# Calculated minimum direct gap, effective hole mass and effective electron mass for crystals of four elements

The table below lists the minimum direct gap, effective hole mass and effective electron mass of 13 crystals of four elements, calculated with PBE+D3(BJ) in SIESTA. The geometries used here come from an earlier relaxation with PBEsol. The mean atomic mass follows from the formula alone and is not computed.

| crystal | minimum direct gap (eV) | hole mass (mₑ) | electron mass (mₑ) | mean atomic mass (u) |
|---|---|---|---|---|
| MgCd2HgTe4 (Pm) | 0.849 | 0.203 | 0.076 | 120.01 |
| AlIn2AsP2 (I-4m2) | 1.062 | 0.179 | 0.093 | 65.58 |
| Zn2CdSeS2 (P3m1) | 0.943 | 0.355 | 0.133 | 64.38 |
| Al2GaIn2N5 (R3m) | 0.879 | 0.471 | 0.138 | 42.34 |
| Sr2Li2TeC (Pmn2_1) | 0.635 | 0.456 | 0.195 | 54.79 |
| InGaZnO4 (R3m) | 1.353 | 1.096 | 0.195 | 44.85 |
| Al2GaInSe6 (Pm) | 0.888 | 0.748 | 0.208 | 71.23 |
| MgZnSn2O6 (R3) | 2.139 | 2.104 | 0.235 | 42.31 |
| CsRbPb2Cl6 (P4/mmm) | 1.972 | 0.185 | 0.256 | 84.55 |
| SiGeSnN4 (P2_1/m) | 1.902 | 1.542 | 0.289 | 39.35 |
| Al4Ga4AsP7 (P3m1) | 1.318 | 0.293 | 0.318 | 42.41 |
| Mg2Zn2OF6 (Pmmn) | 4.064 | 2.748 | 0.444 | 28.12 |
| Mg2Hg2OF6 (Pmmn) | 2.148 | 3.295 | 0.521 | 52.71 |

Crystals with a larger effective electron mass tend to have a larger minimum direct gap as well. The trend does not hold for every pair. Sr2Li2TeC has the larger effective electron mass (0.195 mₑ against 0.093 mₑ), yet its minimum direct gap is smaller than that of AlIn2AsP2 (0.635 eV against 1.062 eV). Likewise, Al4Ga4AsP7 has a larger effective electron mass than MgZnSn2O6, 0.318 mₑ against 0.235 mₑ, while the minimum direct gap of Al4Ga4AsP7 is smaller than that of MgZnSn2O6, 1.318 eV against 2.139 eV. Split the table into the 4 crystals that contain oxygen and the rest. The mean minimum direct gap is 2.426 eV for the first group and 1.161 eV for the second.